The table lists the volume per atom and formation energy of 8 crystals of three elements, calculated with PBE+SOC in the unnamed plane-wave code.

```
crystal	volume per atom (Å³)	formation energy (eV/atom)
Y6MgAg (P-6m2)	29.0	0.002
TaMo2N3 (P6_3/mmc)	10.4	-0.555
NaCuCl2 (P3m1)	24.3	-1.057
NaAuCl2 (P3m1)	28.1	-0.814
LiY6Ag (P-6m2)	28.7	0.091
NaCuTe (P4/nmm)	23.1	-0.462
NaAuTe (P4/nmm)	25.8	-0.410
CaY6Ag (P-6m2)	31.0	0.108
```

In general, the formation energy is higher where the volume per atom is larger. Compared with TaMo2N3, NaCuCl2 has a larger volume per atom (24.3 Å³ against 10.4 Å³) and nevertheless a lower formation energy (-1.057 eV/atom against -0.555 eV/atom). The mean formation energy is 0.067 eV/atom over the 3 entries that contain yttrium and -0.660 eV/atom over all other entries.